For this screening we calculated the mean nearest-neighbour distance, minimum direct gap and density of 9 crystals of three elements using optB88-vdW as implemented in CP2K, and the results are collected in the table. Mean atomic masses are included for reference. They come from the formulas, not from the calculations.

<table>
<tr><th>crystal</th><th>structure</th><th>mean nearest-neighbour distance (Å)</th><th>mean atomic mass (u)</th><th>minimum direct gap (eV)</th><th>density (g/cm³)</th></tr>
<tr><td>Ge2TeSe</td><td>R-3m</td><td>2.946</td><td>87.96</td><td>0.339</td><td>5.62</td></tr>
<tr><td>Cs2PtBr6</td><td>Fm-3m</td><td>2.813</td><td>104.48</td><td>1.032</td><td>5.15</td></tr>
<tr><td>ScPtSb</td><td>half-Heusler</td><td>2.778</td><td>120.60</td><td>0.568</td><td>9.10</td></tr>
<tr><td>WMoTe4</td><td>P-3m1</td><td>2.767</td><td>131.70</td><td>0.774</td><td>8.03</td></tr>
<tr><td>Y2CdS4</td><td>spinel</td><td>2.636</td><td>59.78</td><td>1.111</td><td>3.88</td></tr>
<tr><td>BaTiO3</td><td>P6_3/mmc</td><td>2.161</td><td>46.64</td><td>1.735</td><td>5.71</td></tr>
<tr><td>KNbO3</td><td>Amm2</td><td>2.087</td><td>36.00</td><td>2.821</td><td>4.53</td></tr>
<tr><td>ZnGeO2</td><td>C2/m</td><td>2.048</td><td>42.50</td><td>1.320</td><td>5.67</td></tr>
<tr><td>GeSnO4</td><td>I4_1/a</td><td>1.857</td><td>42.56</td><td>0.831</td><td>6.41</td></tr>
</table>

The largest mean nearest-neighbour distance belongs to Ge2TeSe and the smallest mean nearest-neighbour distance to GeSnO4, with 2.946 Å and 1.857 Å respectively. Crystals with a higher mean atomic mass mostly have a larger mean nearest-neighbour distance as well, though the trend is not strict. Not every crystal fits, though. WMoTe4 has a mean atomic mass of 131.70 u against 87.96 u for Ge2TeSe, but its mean nearest-neighbour distance, at 2.767 Å, is smaller than the 2.946 Å of Ge2TeSe.